Computed formation energy and mean nearest-neighbour distance of selected crystals of space group Ima2

This file covers 11 crystals of space group Ima2. Their formation energy and mean nearest-neighbour distance are results of calculations with PBEsol in the unnamed code, not measured values.

| crystal | formation energy (eV/atom) | mean nearest-neighbour distance (Å) |
|---|---|---|
| FeCoB | -0.3545 | 2.104 |
| FeNiB | -0.3023 | 2.112 |
| GaAlP2 | -0.4916 | 2.361 |
| Ga2AsP | -0.3535 | 2.382 |
| GaInP2 | -0.2813 | 2.406 |
| GaSbP2 | -0.0509 | 2.433 |
| Ga2SbP | -0.1897 | 2.438 |
| InCuSe2 | -0.3796 | 2.439 |
| TiCoMo | -0.1917 | 2.470 |
| SiGe2Pb | 0.2338 | 2.488 |
| ZrRuSi | -0.9923 | 2.561 |

In this table, the formation energy and the mean nearest-neighbour distance show no clear relation. Within the table, the formation energy is highest for SiGe2Pb, at 0.2338 eV/atom, and lowest for ZrRuSi, at -0.9923 eV/atom.